# Results for crystals of space group Pnnm: density, lattice parameter a and lattice parameter b

Using ABINIT with PBEsol, I calculated the density, lattice parameter a and lattice parameter b of 10 crystals of space group Pnnm, as listed below. I took the mean atomic mass directly from the formula, as it did not come out of the calculations.

| crystal | density (g/cm³) | a (Å) | mean atomic mass (u) | b (Å) |
|---|---|---|---|---|
| CoTe2 | 8.180 | 5.28 | 104.7 | 6.224 |
| PtS2 | 8.136 | 5.25 | 86.4 | 5.466 |
| TaS2 | 7.138 | 5.59 | 81.7 | 6.184 |
| RuS2 | 6.091 | 4.51 | 55.1 | 5.605 |
| RuP2 | 6.288 | 5.11 | 54.3 | 5.879 |
| CoS2 | 4.989 | 4.44 | 41.0 | 5.401 |
| CaCl2 | 2.229 | 6.22 | 37.0 | 6.449 |
| GaHO2 | 5.529 | 4.26 | 25.7 | 4.883 |
| SiC | 3.084 | 5.08 | 20.0 | 5.546 |
| AlH3 | 1.303 | 5.42 | 7.5 | 7.355 |

There was a general tendency for a larger lattice parameter a to go with a larger lattice parameter b. One exception was PtS2: its lattice parameter a was larger than that of RuS2 (5.25 Å against 4.51 Å), yet its lattice parameter b was smaller (5.466 Å against 5.605 Å). Of all the crystals in the table, AlH3 came out with the largest lattice parameter b, 7.355 Å, while GaHO2 came out with the smallest lattice parameter b, 4.883 Å.